For 12 crystals that contain zinc, the Fermi velocities were calculated with PBEsol, using FLEUR MaX-R8.1. The results are given in the table below. Before these calculations, the structures were relaxed with PBE. The mean atomic mass is not a result of the calculations, but follows directly from the formula.

| crystal | structure | mean atomic mass (u) | mean Fermi velocity (×10⁵ m/s) |
|---|---|---|---|
| Zn3Ga | Immm | 66.5 | 13.0 |
| ZnPb3 | I4/mmm | 171.7 | 9.3 |
| ZnPtSn2 | P-3m1 | 124.5 | 8.5 |
| ZnNiSn2 | P-3m1 | 90.4 | 8.4 |
| ZnNiCuPd | F-43m | 73.5 | 6.8 |
| TiZnGa2 | P4/mmm | 63.2 | 6.4 |
| ZnNiSb2 | P-3m1 | 91.9 | 5.8 |
| Y2ZnPt | P4/mmm | 109.6 | 4.6 |
| MgZnTe2 | R-3m | 86.2 | 4.3 |
| ZnCdSe2 | R-3m | 83.9 | 4.1 |
| VZn3 | Cu3Au type | 61.8 | 3.6 |
| ZnCoPdPt | Pmm2 | 106.5 | 2.5 |

There is no clear tendency linking the mean atomic mass to the Fermi velocity here. Among these crystals, the Fermi velocity of Zn3Ga is the highest, at 13.0 ×10⁵ m/s. That of ZnCoPdPt is the lowest, at 2.5 ×10⁵ m/s.